### Transverse speed of sound and Poisson's ratio of crystals that contain arsenic

Listed are 11 crystals that contain arsenic with their transverse speed of sound and Poisson's ratio, all computed at the PBEsol level in VASP 6.6.1.

```
crystal,structure,transverse speed of sound (km/s),Poisson's ratio
Mg2Ag2SbAs,P-4m2,1.575,0.402
In6Sb2AsP3,P3m1,2.126,0.308
CdAsP,I2_12_12_1,2.126,0.293
YCuAs2,P4/nmm,2.891,0.257
CaAlAs,P3m1,2.900,0.262
Ga5AsP4,I-4,3.402,0.241
Al4As3P,P-43m,3.475,0.271
Al2BAs2P,P3m1,3.791,0.257
Al4AsP3,P3m1,3.951,0.281
B4SbAs3,P-43m,4.523,0.162
B3AsN2,I-4m2,6.921,0.165
```

The transverse speed of sound is highest for B3AsN2 and lowest for Mg2Ag2SbAs, at 6.921 km/s and 1.575 km/s. Poisson's ratio and transverse speed of sound tend to run opposite ways: a higher Poisson's ratio mostly means a lower transverse speed of sound. Against this, Al4AsP3 has a higher Poisson's ratio than YCuAs2 (0.281 against 0.257) but a higher transverse speed of sound (3.951 km/s against 2.891 km/s). B4SbAs3 and B3AsN2 are close in Poisson's ratio, at 0.162 and 0.165, yet far apart in transverse speed of sound, at 4.523 km/s and 6.921 km/s. Mean transverse speed of sound: 5.078 km/s for the 3 crystals that contain boron, 2.806 km/s for the rest.